Listed are 10 molybdenum vacancies with their density of states near the Fermi level and maximum shift of a host atom, as calculated with r2SCAN in the unnamed code.

| crystal | crystal structure | defect | DOS within 0.4 eV of the Fermi level (states/eV per atom) | max. shift of a host atom (Å) |
|---|---|---|---|---|
| ZrMo2 | I4_1/amd | Mo vacancy, −0.8% biaxial strain in the (001) plane, cell of 23 atoms | 0.79 | 0.117 |
| V3Mo5 | Im-3m | Mo vacancy (next to 2 Mo and 6 V), cell of 31 atoms | 0.77 | 0.063 |
| TiMo8 | I4/mmm | Mo vacancy (next to 6 Mo and 2 Ti), cell of 26 atoms | 0.68 | 0.084 |
| V2Mo8Si3Ge3 | C2 | Mo vacancy (13-fold site), cell of 31 atoms | 0.61 | 0.245 |
| Ti2MoSi2 | P4/mbm | Mo vacancy, cell of 39 atoms | 0.48 | 0.122 |
| WMoN2 | Pmc2_1 | Mo vacancy, cell of 31 atoms | 0.36 | 0.142 |
| MoN | P6_3/mmc | Mo vacancy (site 1 of 2), cell of 31 atoms | 0.36 | 0.188 |
| NbMoN2 | P3m1 | Mo vacancy (site 2 of 2), cell of 31 atoms | 0.34 | 0.144 |
| Ti2MoSi6 | C222 | Mo vacancy, cell of 35 atoms | 0.33 | 0.120 |
| MoB2 | P6_3/mmc | Mo vacancy, cell of 47 atoms | 0.27 | 0.083 |

There is no evident relation between the density of states near the Fermi level and the maximum shift of a host atom among the crystals listed. The mean density of states near the Fermi level is 0.35 states/eV per atom for the 3 crystals that contain nitrogen and 0.56 states/eV per atom for the remainder. The Mo vacancy in ZrMo2 has the highest density of states near the Fermi level in the table, 0.79 states/eV per atom. The lowest density of states near the Fermi level, 0.27 states/eV per atom, belongs to the Mo vacancy in MoB2.